Collected below are the band gaps of 9 crystals that contain aluminium, obtained from PBEsol+D3(BJ) calculations carried out with Quantum ESPRESSO 7.5. Before these calculations, all structures were relaxed with r2SCAN. Unlike the other columns, the mean atomic mass requires no calculation, since it is fixed by the formula.

| crystal | band gap (eV) | mean atomic mass (u) |
|---|---|---|
| Al3Ga2Sb4P (R3m) | 0.000 | 73.8 |
| GaAlAs2 (P-3m1) | 0.000 | 61.6 |
| AlInAs2 (P-3m1) | 0.000 | 72.9 |
| AlIn3As4 (P-43m) | 0.149 | 83.9 |
| Al2SbAs (P3m1) | 0.266 | 62.7 |
| AlGa2InAs4 (P-42m) | 0.392 | 72.6 |
| Ga3AlAs4 (P-43m) | 0.730 | 67.0 |
| AlSb (zinc blende) | 1.156 | 74.4 |
| Al3Ga2AsP4 (Imm2) | 1.388 | 41.9 |

The crystals Al3Ga2Sb4P and AlSb have nearly the same mean atomic mass (73.8 u and 74.4 u), yet they differ clearly in band gap, with 0.000 eV and 1.156 eV. Ordering the crystals by mean atomic mass does not bring any clear order into their values of band gap.